# Computed change in volume per atom and distance to the site's neighbours for point defects in crystals that contain sulfur

We calculated the change in volume per atom and distance to the site's neighbours of 9 point defects in crystals that contain sulfur with PBEsol, using VASP 6.6.1, and collected the results in the table.

```
crystal    crystal structure                      defect  change in volume (%)  mean distance to neighbours (Å)
CuS                 P6_3/mmc                    16.7% Br                  9.30                            2.719
CaTi2S4                 P2/m                      25% Pb                  7.47                            2.740
Mg4HgS5                  R3m  Br-doped, cell of 30 atoms                  2.56                            2.852
Cd2SeS                   R3m                      25% Sb                  2.23                            2.711
Au3AsS3                  R3c  Pb-doped, cell of 28 atoms                  1.14                            2.728
Cu2ZnSnS4              I-42m   Y-doped, cell of 32 atoms                  0.99                            2.566
Mg3SeS2                 P3m1  Au-doped, cell of 24 atoms                 -0.27                            2.503
Cd3HgTe3S               P3m1                     8.33% P                 -2.27                            2.486
CuInS2                 I-42d                      25% Si                 -2.62                            2.204
```

- The change in volume per atom ranges from -2.62 % for CuInS2 with 25% Si up to 9.30 % for CuS with 16.7% Br.
- Where the distance to the site's neighbours is larger, the change in volume per atom is usually larger too.
- CuS with 16.7% Br and Br-doped Mg4HgS5 break the rule: Br-doped Mg4HgS5 has a larger distance to the site's neighbours (2.852 Å against 2.719 Å) and still a smaller change in volume per atom (2.56 % against 9.30 %).
- Compare CuS with 16.7% Br and Cd2SeS with 25% Sb: the distance to the site's neighbours is almost equal (2.719 Å against 2.711 Å), while the change in volume per atom is 9.30 % against 2.23 %.